### Calculated maximum atomic spin moments of crystals of space group P6_3/mmc

The table below lists the maximum atomic spin moments of 9 crystals of space group P6_3/mmc, as calculated with PBE in GPAW. Unlike the other columns, the mean atomic mass is obtained directly from the composition.

```
crystal	mean atomic mass (u)	max. spin moment of an atom (μB)
InCoNi	77.48	0.812
FeGe	64.24	2.026
RbVCl3	48.55	2.497
TiZn2	59.54	0.749
RbVF3	38.68	2.544
RbVBr3	75.22	2.507
VPbSe3	99.01	0.693
MnSi	41.51	2.544
Fe2Re	99.30	1.359
```

When the crystals are compared in pairs, the one with the higher mean atomic mass usually has the smaller maximum atomic spin moment. A counterexample is RbVBr3, whose mean atomic mass (75.22 u) is higher than that of TiZn2 (59.54 u) but whose maximum atomic spin moment (2.507 μB) is larger than the value for TiZn2 (0.749 μB). No steady trend of the maximum atomic spin moment is observed on going down the group in RbVF3 2.544 μB, RbVCl3 2.497 μB, RbVBr3 2.507 μB. A mean maximum atomic spin moment of 2.516 μB is obtained for the 3 crystals that contain rubidium, compared with 1.364 μB for the others.